## Computed density, volume per atom and minimum direct gap of crystals that contain selenium

The table lists 14 crystals that contain selenium with their density, volume per atom and minimum direct gap, calculated with PBEsol in VASP. Only the mean atomic mass is taken from the formula. The other values are calculated.

```
crystal      structure  density (g/cm³)  mean atomic mass (u)  volume per atom (Å³)  minimum direct gap (eV)
Mg5SeS4           C2/m             3.05                 32.87                17.917                     2.49
Mg3SeS2           Immm             3.27                 36.00                18.297                     2.24
Zn3SeS2         P6_3mc             4.63                 56.54                20.284                     1.56
Zn3BeSe4           R3m             5.14                 65.13                21.050                     1.65
Lu2CdSe4        spinel             6.89                111.18                26.800                     0.56
Mg5Cd3Se8         P222             4.21                 68.16                26.896                     1.66
SiSe2               C2             3.35                 62.01                30.710                     1.59
Cd2TeSe            R3m             5.75                107.85                31.162                     0.15
RbBiSe2           R-3m             5.99                113.10                31.366                     1.43
Mg5Te4Se           R3m             3.71                 71.09                31.857                     1.92
Ca4Sb2Se         P-6m2             3.37                 68.97                33.969                     1.14
Cs2SiSe4          C2/m             4.16                 87.11                34.813                     1.90
WSe3            P4/mbm             4.94                105.19                35.335                     0.62
Mg2Pb2Te3Se       Fmm2             5.13                115.60                37.422                     1.21
```

The minimum direct gap and the density tend to move in opposite directions: a larger minimum direct gap usually means a lower density. Zn3BeSe4 and Ca4Sb2Se go against this tendency: Zn3BeSe4 has the larger minimum direct gap (1.65 eV against 1.14 eV), yet its density, 5.14 g/cm³, is higher than that of Ca4Sb2Se, 3.37 g/cm³.